## Table of density and volume per atom for crystals of three elements

The table lists the density and volume per atom of 11 crystals of three elements, calculated with HSE06 in the unnamed code. The mean atomic masses are determined by the formulas, not by the calculations.

| crystal | structure | density (g/cm³) | mean atomic mass (u) | volume per atom (Å³) |
|---|---|---|---|---|
| Sc3AlN4 | Amm2 | 3.28 | 27.23 | 13.78 |
| SrNiS3 | P6_3/mmc | 3.95 | 48.50 | 20.38 |
| AlNi2Ge | P4/mmm | 7.58 | 54.25 | 11.88 |
| MgGeAs2 | I-42d | 4.14 | 61.69 | 24.72 |
| InNi2Cu | I4/mmm | 9.40 | 73.94 | 13.05 |
| V6SnPb | Pm-3 | 8.72 | 78.95 | 15.04 |
| W3Mo2C5 | P-6m2 | 13.05 | 80.35 | 10.22 |
| Ag7AuSn | Imm2 | 10.82 | 118.97 | 18.26 |
| In7Au4Sn | P-43m | 9.92 | 142.53 | 23.86 |
| RhIrW6 | Pm-3 | 18.90 | 174.77 | 15.36 |
| ZrAu7Pt | Imm2 | 17.39 | 185.01 | 17.67 |

The table shows no clear relation between volume per atom and mean atomic mass. Among the 3 crystals that contain gold, the volume per atom averages 19.93 Å³, and among the others it averages 15.55 Å³.